# Films that contain aluminium: density of states near the Fermi level and work function

Using PBE in SIESTA, we calculated the density of states near the Fermi level and work function of 10 films that contain aluminium, and the results are listed below. The geometries come from an earlier relaxation with PBEsol.

```
crystal          crystal structure                    film  DOS within 0.2 eV of the Fermi level (states/eV per atom)  work function (eV)
HfAl3(111)              Cu3Au type                  11.7 Å                                                      0.308               4.178
AlAs(001)                rock salt                  13.1 Å                                                      0.390               4.646
MnAl2ReSn2(001)              P-4m2                  12.2 Å                                                      0.392               4.328
Al4CuPt(110)                  Cmme                   8.9 Å                                                      0.396               4.262
Al5Ga(100)                    C2/m                  18.1 Å                                                      0.436               4.037
Al4Ni3Pt(100)                 Cmmm                  14.6 Å                                                      0.438               4.056
Al2CdPt(10-10)               P-3m1                   3.6 Å                                                      0.595               3.217
TiAlPd2(110)                     –  9 Å, Ti at the surface                                                      0.741               3.664
V2Al5(100)                  P4/mbm                   9.0 Å                                                      0.925               3.879
Nb2Al3Ni3(100)                   –  8 Å, Ni at the surface                                                      1.055               3.940
```

In most cases, the crystals with a higher density of states near the Fermi level show a smaller work function. Exceptions exist. Take Nb2Al3Ni3(100): its density of states near the Fermi level, 1.055 states/eV per atom, is higher than that of Al2CdPt(10-10), 0.595 states/eV per atom. Yet its work function, 3.940 eV, is larger than that of Al2CdPt(10-10), 3.217 eV.